Calculated band gap and formation energy of crystals that contain oxygen

For 8 crystals that contain oxygen, the band gap and formation energy listed here were calculated with optB88-vdW, using VASP.

| crystal | band gap (eV) | formation energy (eV/atom) |
|---|---|---|
| Sr3GaO (Pm-3m) | 0.0 | -1.4184 |
| BaSrZn2O4 (Amm2) | 2.2 | -2.3480 |
| Sr2TiSnO6 (P4/mbm) | 2.0 | -3.0194 |
| Ba2LuSbO6 (Fm-3m) | 3.4 | -3.0120 |
| Y6Al2O (Fm-3m) | 0.0 | -0.9133 |
| MgBi2O6 (C2/m) | 0.0 | -1.3219 |
| NaBiO2 (P4mm) | 1.0 | -1.4339 |
| Sr2TiSnO6 (P4/mcc) | 2.5 | -3.0090 |

In general, a higher formation energy goes with a smaller band gap, though not in every case. For Sr2TiSnO6 (P4/mcc), the formation energy of -3.0090 eV/atom exceeds the -3.0194 eV/atom of Sr2TiSnO6 (P4/mbm), yet its band gap is larger, 2.5 eV against 2.0 eV, contrary to the trend. Although Sr2TiSnO6 (P4/mbm) and Ba2LuSbO6 are almost alike in formation energy, at -3.0194 eV/atom and -3.0120 eV/atom, their band gaps of 2.0 eV and 3.4 eV are clearly apart.